### Crystals of space group P4/mmm that contain oxygen compared by lattice parameter a, formation energy and band gap

Using Quantum ESPRESSO at the WC level, we computed the lattice parameter a, formation energy and band gap of 8 crystals of space group P4/mmm that contain oxygen. The table collects these results. The column with the mean atomic mass comes straight from the formula, not from the calculations.

| crystal | a (Å) | mean atomic mass (u) | formation energy (eV/atom) | band gap (eV) |
|---|---|---|---|---|
| HfGeO4 | 3.49 | 52.5 | −2.193 | 0.0 |
| HfSnO4 | 3.59 | 60.2 | −2.450 | 0.7 |
| RbLaTi2O6 | 3.92 | 41.6 | −3.113 | 1.8 |
| TaFePb2O6 | 3.94 | 74.7 | −1.801 | 0.0 |
| TaRuPb2O6 | 4.00 | 79.2 | −1.659 | 0.0 |
| RbLaHf2O6 | 4.09 | 67.7 | −3.297 | 3.4 |
| KNb4O5F | 4.15 | 46.3 | −2.400 | 0.0 |
| Nb4TlO5F | 4.15 | 61.4 | −2.191 | 0.0 |

Averaged over the 3 crystals that contain hafnium, the lattice parameter a is 3.72 Å. For the remaining crystals the average is 4.03 Å. For these crystals, the mean atomic mass and the lattice parameter a appear to vary independently of each other.